## Mean nearest-neighbour distance and elastic constant C44 across crystals that contain carbon

Using SevenNet and SevenNet-l3i5, the mean nearest-neighbour distance and elastic constant C44 were calculated for 7 crystals that contain carbon, as listed in the table below.

```
crystal    structure  mean nearest-neighbour distance (Å)  C44 (GPa)
Hf8Al4CN3      P-3m1                                2.424       70.4
TiNbAlC        P-6m2                                2.326       70.4
ZrNbCN          P3m1                                2.268      142.5
Nb8C5           R-3m                                2.205       79.9
GeSnPbC         P3m1                                2.403        6.9
TaMoSiC          R3m                                2.287       83.8
Sc3CdC         Pm-3m                                2.471       36.7
```

- In general, where the mean nearest-neighbour distance is larger, the elastic constant C44 is lower, with some exceptions.
- It does not hold for Hf8Al4CN3 and GeSnPbC. Here the crystal with the larger mean nearest-neighbour distance, Hf8Al4CN3 (2.424 Å against 2.403 Å), is also the one whose elastic constant C44 is higher (70.4 GPa against 6.9 GPa).
- Looking at the mean nearest-neighbour distance, Nb8C5 is at the low end of the table with 2.205 Å and Sc3CdC at the high end with 2.471 Å.